# Point defects in crystals that contain hafnium and their calculated change in volume per atom, distance to the site's neighbours and density of states near the Fermi level

For 18 point defects in crystals that contain hafnium we calculated the change in volume per atom, distance to the site's neighbours and density of states near the Fermi level with PBEsol, using GPAW 26.7.0, and the results are collected in the table below.

| crystal | crystal structure | defect | change in volume (%) | mean distance to neighbours (Å) | DOS within 0.4 eV of the Fermi level (states/eV per atom) |
|---|---|---|---|---|---|
| Hf2Ge | I4/mcm | 25% Zr | 0.7 | 3.193 | 0.5 |
| Zr3Hf | P6_3/mmc | 16.7% Na | 0.9 | 3.187 | 1.1 |
| HfV2 | cubic Laves | Y-doped, cell of 24 atoms | 2.3 | 3.162 | 1.7 |
| HfAl | P4/mmm | 25% Nb | -2.9 | 2.933 | 0.6 |
| HfAl3 | I4/mmm | 12.5% Nb | -0.9 | 2.854 | 0.3 |
| BaHfGe2Cl | Cc | 25% Sn | 3.5 | 2.839 | 0.4 |
| HfTiSi3Ge | C2 | 16.7% Sb | 1.3 | 2.818 | 0.3 |
| Hf3Ge2 | P4/mbm | 8.33% Zr | 0.2 | 2.791 | 0.6 |
| Hf3Si2 | P4/mbm | 8.33% Zr | 0.2 | 2.760 | 0.7 |
| Hf4Co7Ge6 | Im-3m | 25% Ti | -1.7 | 2.725 | 0.5 |
| HfMoSi | Pnma | 25% Al | 1.7 | 2.724 | 0.4 |
| HfTi3Si8 | C222 | Ge-doped, cell of 24 atoms | 0.7 | 2.705 | 0.3 |
| Hf2TlC | P6_3/mmc | 12.5% S | 1.7 | 2.416 | 0.3 |
| ZrHf2C3 | P2/m | 8.33% B | 0.8 | 2.357 | 0.2 |
| HfCo2Si2 | I4/mmm | As-doped, cell of 25 atoms | 0.6 | 2.289 | 0.6 |
| ZrHfN2 | C2/m | 25% C | 2.1 | 2.267 | 0.3 |
| Zr2HfN3 | P-3m1 | 25% Ta | -2.0 | 2.206 | 0.3 |
| Hf2Nb2Mo2C5 | Cm | 25% W | -0.1 | 2.162 | 0.3 |

- We see no clear connection between the distance to the site's neighbours and the change in volume per atom among these crystals.
- A similar distance to the site's neighbours, 2.725 Å for Hf4Co7Ge6 with 25% Ti and 2.724 Å for HfMoSi with 25% Al, does not mean a similar change in volume per atom here: the values are -1.7 % and 1.7 %.
- Across the table, the change in volume per atom ranges from -2.9 % for HfAl with 25% Nb to 3.5 % for BaHfGe2Cl with 25% Sn.